## Crystals of space group P3m1: elastic constant C13 and Debye temperature

The table lists elastic constant C13 and Debye temperature for 7 crystals of space group P3m1. All values were calculated with MACE-MPA-0 in MACE.

| crystal | C13 (GPa) | elastic Debye temperature (K) |
|---|---|---|
| AlGaIn2Sb4 | 24.62 | 209.69 |
| SrHfCO | 76.79 | 235.18 |
| MgZnCd2S4 | 36.71 | 250.51 |
| CoNiPd2 | 100.97 | 342.57 |
| MnZnO2 | 84.52 | 344.82 |
| ZrSiC2 | 109.05 | 358.84 |
| NbVC | 158.00 | 454.97 |

- Debye temperature ranges from 209.69 K for AlGaIn2Sb4 up to 454.97 K for NbVC.
- As a rule, the entries with a higher elastic constant C13 are also those with a higher Debye temperature.
- SrHfCO and MgZnCd2S4 go against this: SrHfCO has the higher elastic constant C13 of the two (76.79 GPa against 36.71 GPa), yet its Debye temperature is lower, 235.18 K against 250.51 K.